This table records the mean nearest-neighbour distance and formation energy calculated for 8 crystals that contain silicon. SIESTA was used with RPBE throughout. The column of mean atomic mass was derived from the formulas alone.

| crystal | structure | mean nearest-neighbour distance (Å) | formation energy (eV/atom) | mean atomic mass (u) |
|---|---|---|---|---|
| Pd4PtRuSi3 | Pm | 2.4531 | -0.54 | 89.6 |
| Ni3PdPt4Si8 | Pm | 2.3914 | -0.53 | 80.5 |
| TiNiSi2 | Pmmn | 2.4133 | -0.46 | 40.7 |
| HfTaSi4 | F222 | 2.6043 | -0.45 | 78.6 |
| NiSi | Pnma | 2.3147 | -0.45 | 43.4 |
| Ru4Si3Ge | Pm | 2.4793 | -0.41 | 70.1 |
| HfSiC2 | P-4m2 | 2.0229 | -0.02 | 57.6 |
| MgSi3 | P-6m2 | 2.6788 | 0.41 | 27.1 |

Of the crystals in the table, MgSi3 had the highest formation energy, at 0.41 eV/atom, and Pd4PtRuSi3 the lowest, at -0.54 eV/atom. In most cases, a higher mean atomic mass went with a lower formation energy. Ru4Si3Ge and TiNiSi2 went against this. With a mean atomic mass of 70.1 u, Ru4Si3Ge exceeded TiNiSi2, at 40.7 u, yet the formation energy of Ru4Si3Ge was -0.41 eV/atom and thus higher than the -0.46 eV/atom of TiNiSi2.